Values of distance to the site's neighbours and maximum atomic spin moment for 16 point defects in crystals that contain selenium are given below. They were computed with VASP using r2SCAN+D3(BJ).

```
crystal     crystal structure                      defect  mean distance to neighbours (Å)  max. spin moment of an atom (μB)
TiPtTe2Se2              P-3m1  Bi-doped, cell of 24 atoms                            2.944                             0.076
GaInSeS                   R3m   I-doped, cell of 32 atoms                            2.970                             0.080
MoSeS                   P-6m2  Sc-doped, cell of 24 atoms                            2.512                             0.196
In2SeS                 P6_3mc   P-doped, cell of 32 atoms                            2.506                             0.200
PtSnSe2S2                P3m1   P-doped, cell of 36 atoms                            2.320                             0.207
WSeS                     P3m1  Cl-doped, cell of 36 atoms                            2.562                             0.208
Al2SeS                   P3m1  As-doped, cell of 48 atoms                            2.403                             0.247
SiSe2                  P2_1/c                    6.25% Cl                            2.632                             0.255
W5Te4Se2S4                 Cm                      10% Sb                            2.715                             0.358
Sb2Te2Se                  R3m  Ti-doped, cell of 35 atoms                            2.761                             0.831
WSe2                 P6_3/mmc  Ru-doped, cell of 24 atoms                            2.508                             0.841
VWSe2S2                  P3m1                     12.5% P                            2.323                             1.097
InSe                 P6_3/mmc  Ta-doped, cell of 32 atoms                            2.584                             1.170
VSnSe2S2                P-3m1  In-doped, cell of 24 atoms                            2.574                             1.330
ZrVSe2S2                P-3m1                      25% As                            2.500                             1.400
SnSe2               CdI2 type                     11.1% V                            2.568                             1.531
```

There is no evident relation between maximum atomic spin moment and distance to the site's neighbours among these crystals.